The table lists the shear modulus, transverse speed of sound and maximum zone-centre phonon frequency without LO shift of 15 crystals that contain aluminium, calculated with PET-OMAD-S+D3(BJ) in UPET 0.3.1.

| crystal | shear modulus (GPa) | transverse speed of sound (km/s) | max. phonon at Γ, no LO shift (cm⁻¹) |
|---|---|---|---|
| Sc2Al3GaN6 (P3m1) | 166 | 5.8 | 769.25 |
| YAl4N5 (I4/m) | 155 | 5.8 | 765.37 |
| YSc2AlN4 (Cm) | 134 | 5.2 | 668.47 |
| YScAlN3 (P3m1) | 130 | 5.0 | 690.02 |
| NaAlSi2N4 (I-4) | 77 | 4.8 | 872.35 |
| ScAl4GaN6 (Cm) | 87 | 4.8 | 792.23 |
| Sc3Al3In2N8 (Cm) | 104 | 4.3 | 696.61 |
| AlGaInN3 (P2_1) | 86 | 3.8 | 704.86 |
| AlGa3InN5 (Cm) | 99 | 3.8 | 667.26 |
| Al4AsP3 (Amm2) | 40 | 3.8 | 437.33 |
| ScAlIn2N4 (Cm) | 55 | 3.2 | 656.46 |
| Al2Ga3As2P3 (R3m) | 41 | 3.2 | 456.42 |
| YAl2In2N5 (Cm) | 52 | 3.1 | 704.74 |
| Al2In4B2Sb3As5 (P1) | 28 | 2.2 | 570.46 |
| AlGa3BiAs3 (Amm2) | 29 | 2.2 | 330.71 |

Compared pair by pair, the crystal whose maximum zone-centre phonon frequency without LO shift is higher usually has the higher transverse speed of sound too. AlGaInN3 and YSc2AlN4 run counter to this tendency. The maximum zone-centre phonon frequency without LO shift of AlGaInN3 (704.86 cm⁻¹) exceeds that of YSc2AlN4 (668.47 cm⁻¹), whereas the transverse speed of sound of AlGaInN3 (3.8 km/s) is lower than that of YSc2AlN4 (5.2 km/s). YSc2AlN4 and ScAlIn2N4 have nearly the same maximum zone-centre phonon frequency without LO shift, 668.47 cm⁻¹ and 656.46 cm⁻¹, but clearly different transverse speeds of sound: 5.2 km/s and 3.2 km/s.